# Calculated values of volume per atom and density for a set of crystals of space group P-6m2 that contain phosphorus

For this table we calculated the volume per atom and density of 17 crystals of space group P-6m2 that contain phosphorus, using PBE as implemented in the unnamed code. Unlike the other columns, the mean atomic mass is worked out from the formula alone.

```
crystal   volume per atom (Å³)  mean atomic mass (u)  density (g/cm³)
Be2P                      14.1                    16             1.92
Al2PO                     13.8                    25             3.04
AlInAsP3                  23.9                    52             3.58
InP2                      23.3                    59             4.19
GeP5                      20.7                    38             3.04
YTaP2                     22.7                    83             6.07
BP4                       19.2                    27             2.33
Ge3P2                     39.9                    56             2.33
MoP                       14.5                    63             7.25
P                         17.7                    31             2.90
ScInSbP3                  24.0                    62             4.31
Li2P                      18.5                    15             1.34
LaPSe4                    22.6                    81             5.94
Si4P                      23.1                    29             2.06
P2Te                      26.4                    63             3.98
NbCuP2                    15.3                    55             5.94
Sc2BP3                    23.3                    32             2.30
```

- Among the crystals in the table, MoP has the highest density at 7.25 g/cm³, and Li2P has the lowest at 1.34 g/cm³.
- On the whole, mean atomic mass and density rise together here: a higher mean atomic mass usually comes with a higher density.
- An example that goes the other way: the mean atomic mass of Sc2BP3 (32 u) is higher than that of Al2PO (25 u), and still Sc2BP3 has a lower density, 2.30 g/cm³ compared with 3.04 g/cm³.
- Even with heavier atoms, Sc2BP3 is less dense than Al2PO, since its volume per atom of 23.3 Å³ is larger than the 13.8 Å³ of Al2PO.
- For MoP and ScInSbP3 the mean atomic mass is almost the same (63 u versus 62 u), yet the density of MoP is 7.25 g/cm³ and that of ScInSbP3 is 4.31 g/cm³.